Calculations with WC in SIESTA gave the density of states near the Fermi level, work function and surface energy of the 9 films that contain silicon in this table.

| crystal | crystal structure | film | DOS within 0.2 eV of the Fermi level (states/eV per atom) | work function (eV) | surface energy (J/m²) |
|---|---|---|---|---|---|
| PdSi(001) | Pnma | 6.2 Å | 0.46 | 4.5 | 1.869 |
| CoNiSi2(010) | Pmn2_1 | 5.1 Å | 1.02 | 4.9 | 2.933 |
| TiPdSi2(010) | P2_1/m | 7.0 Å | 0.60 | 4.4 | 1.628 |
| NiPtSi2(010) | Pmn2_1 | 10.8 Å | 0.34 | 4.8 | 2.114 |
| TiSi(100) | Cmmm | 10.9 Å | 0.64 | 3.7 | 1.831 |
| PdPtSiGe(100) | Pmn2_1 | 5.4 Å | 0.49 | 4.6 | 1.575 |
| Si3C(11-20) | R3m | 9.9 Å | 0.29 | 4.6 | 1.018 |
| Si2GeC(11-20) | P3m1 | 5.1 Å | 0.53 | 4.9 | 0.793 |
| ZrCuSiP(100) | P4/nmm | 7.1 Å | 0.48 | 4.6 | 2.110 |

The surface energy ranges from 0.793 J/m² for Si2GeC(11-20) to 2.933 J/m² for CoNiSi2(010). The surface energy gives no clear guide to the density of states near the Fermi level here.